Band gaps for a set of crystals of space group Fmm2 that contain oxygen

The table lists band gaps for 8 crystals of space group Fmm2 that contain oxygen, calculated with HSE06@PBE in GPAW 26.7.0. The calculations use structures relaxed previously with PBEsol. The mean atomic mass is not a calculated result but follows from the formula.

| crystal | mean atomic mass (u) | band gap (eV) |
|---|---|---|
| Si3GeO8 | 23.7 | 6.6 |
| ZrSi3O8 | 25.3 | 6.5 |
| Si3SnO8 | 27.6 | 5.4 |
| MgZnO2 | 30.4 | 3.6 |
| HfSi3O8 | 32.6 | 6.5 |
| Hf2SiGeO8 | 48.8 | 6.0 |
| Cs4Ag3AuO4 | 93.0 | 2.8 |
| Cs4AgAu3O4 | 107.9 | 2.6 |

Crystals with a higher mean atomic mass tend to have a smaller band gap. An exception: HfSi3O8 has a higher mean atomic mass than Si3SnO8 (32.6 u against 27.6 u), yet its band gap is larger (6.5 eV against 5.4 eV).

Averaged over the 5 crystals that contain silicon, the band gap is 6.2 eV, against 3.0 eV for the rest. No crystal in the table exceeds Si3GeO8 in band gap (6.6 eV), and none falls below Cs4AgAu3O4 (2.6 eV).